Computed lattice parameter a and shear modulus for a set of crystals with the cubic Laves structure

All entries in the table below, the lattice parameter a and shear modulus of 14 crystals with the cubic Laves structure, are results of calculations with PET-OMAD-S performed in UPET.

| crystal | a (Å) | shear modulus (GPa) |
|---|---|---|
| RbBi2 | 9.5155 | 12.3 |
| MgAl2 | 7.6368 | 15.6 |
| KSb2 | 9.0447 | 17.3 |
| CdPt2 | 7.4388 | 47.0 |
| V2Mo | 6.9149 | 67.2 |
| MgW2 | 7.5150 | 84.6 |
| LaPt2 | 7.7769 | 56.1 |
| LaAg2 | 8.1074 | 14.4 |
| NaBi2 | 9.2643 | 8.1 |
| LiPt2 | 7.3434 | 81.1 |
| CaAl2 | 7.9451 | 36.5 |
| NaAg2 | 7.8502 | 23.6 |
| InPt2 | 7.5036 | 35.2 |
| NaSb2 | 8.8822 | 11.6 |

In this set, no crystal exceeds MgW2 in shear modulus (84.6 GPa), and none falls below NaBi2 (8.1 GPa). As a rule, crystals with a higher shear modulus tend to have a smaller lattice parameter a, though the tendency is not strict.

The tendency breaks down for LaPt2 and InPt2: LaPt2 has the higher shear modulus of the two (56.1 GPa against 35.2 GPa), yet its lattice parameter a (7.7769 Å) is larger than that of InPt2 (7.5036 Å). A useful split is between the 3 crystals that contain sodium and the others. The mean shear modulus is 14.4 GPa for the former and 42.5 GPa for the latter.